Crystals that contain selenium: calculated mean nearest-neighbour distance, density and band gap

We calculated the mean nearest-neighbour distance, density and band gap of 9 crystals that contain selenium with PBE+D3 as implemented in GPAW, and the table that follows reports the values obtained. The mean atomic mass is included for comparison. It follows from the formula and is not an outcome of the calculations.

| crystal | structure | mean nearest-neighbour distance (Å) | density (g/cm³) | mean atomic mass (u) | band gap (eV) |
|---|---|---|---|---|---|
| Li2Se | antifluorite | 2.56 | 2.99 | 31 | 2.9 |
| SiSe2 | Ibam | 2.30 | 3.62 | 62 | 1.6 |
| SnSeS | P3m1 | 2.65 | 5.12 | 77 | 0.9 |
| Zn3CdTe2SeS | Cm | 2.48 | 5.42 | 84 | 0.8 |
| ZnCdSe2 | P3m1 | 2.50 | 5.48 | 84 | 0.7 |
| Cd4Se3S | P-43m | 2.58 | 5.43 | 90 | 0.7 |
| SnSe2 | CdI2 type | 2.73 | 5.77 | 92 | 0.5 |
| InSe | P6_3/mmc | 2.66 | 5.40 | 97 | 0.3 |
| CuSe | P4/nmm | 2.43 | 6.50 | 71 | 0.0 |

As a rule, though not without exceptions, the crystals with a higher density are those with a smaller band gap. An exception to the trend appears when ZnCdSe2 is compared with InSe. The density of ZnCdSe2, 5.48 g/cm³, is higher than that of InSe, 5.40 g/cm³, and still its band gap is larger, 0.7 eV against 0.3 eV. The calculated band gap reaches its largest value for Li2Se, namely 2.9 eV, and its smallest for CuSe, namely 0.0 eV.